Table of volume per atom and density for crystals of space group R-3m

Calculations with PBE in VASP provided the volume per atom and density of the 11 crystals of space group R-3m listed here.

| crystal | volume per atom (Å³) | density (g/cm³) |
|---|---|---|
| Sc8AlInN10 | 11.4 | 4.67 |
| NiRu | 12.5 | 10.61 |
| MgTl2N2 | 16.2 | 9.46 |
| Mg2AlIn3S8 | 22.0 | 3.64 |
| Zr2VZn3 | 17.0 | 6.99 |
| Li2VCo3O8 | 9.4 | 4.67 |
| Zr3Si3N8 | 11.1 | 5.03 |
| Cd2SeS | 22.2 | 6.28 |
| NiPd | 13.3 | 10.28 |
| Nb7Co6 | 14.3 | 8.97 |
| Ba3W2O8 | 17.7 | 6.53 |

In this set, Mg2AlIn3S8 has the lowest density, 3.64 g/cm³, and NiRu the highest, 10.61 g/cm³. The density does not follow the volume per atom in any clear way here. The density equals the mean atomic mass divided by the volume per atom. With the mass in u and the volume in Å³, multiplying by 1.6605 gives g/cm³. With PBE, calculated volumes are usually a little too large, so the densities come out slightly low.